**Electron–phonon coupling constant, product of resistivity and mean free path and basal-plane Drude plasma energy for a set of crystals of space group I4/mmm that contain silicon**

The table below lists the electron–phonon coupling constant, product of resistivity and mean free path and basal-plane Drude plasma energy of 9 crystals of space group I4/mmm that contain silicon, calculated with PBEsol in the unnamed plane-wave code. Mean atomic masses were derived from the formulas, not obtained from the calculations.

| crystal | electron–phonon coupling λ | resistivity × mean free path (×10⁻¹⁶ Ω m²) | basal-plane Drude plasma energy (eV) | mean atomic mass (u) |
|---|---|---|---|---|
| HfRu2Si2 | 0.43 | 13.32 | 4.554 | 87.4 |
| ZrCu2Si2 | 0.21 | 25.48 | 3.176 | 54.9 |
| YPd2Si2 | 0.39 | 11.03 | 4.604 | 71.6 |
| YRh2Si2 | 0.29 | 15.20 | 3.671 | 70.2 |
| Ni2Si | 0.19 | 8.78 | 5.668 | 48.5 |
| NbSi2 | 0.31 | 12.86 | 5.628 | 49.7 |
| LaRh2Si2 | 0.53 | 14.41 | 3.439 | 80.2 |
| HfCu2Si2 | 0.30 | 21.21 | 3.624 | 72.4 |
| ZrNi2Si2 | 0.28 | 9.52 | 4.601 | 53.0 |

Where electron–phonon coupling constant is larger, mean atomic mass is usually higher too. One exception: NbSi2 has the larger electron–phonon coupling constant (0.31 against 0.21 for ZrCu2Si2), yet its mean atomic mass (49.7 u) is lower than that of ZrCu2Si2 (54.9 u). At the top of the electron–phonon coupling constant range sits LaRh2Si2 with 0.53. At the bottom is Ni2Si with 0.19.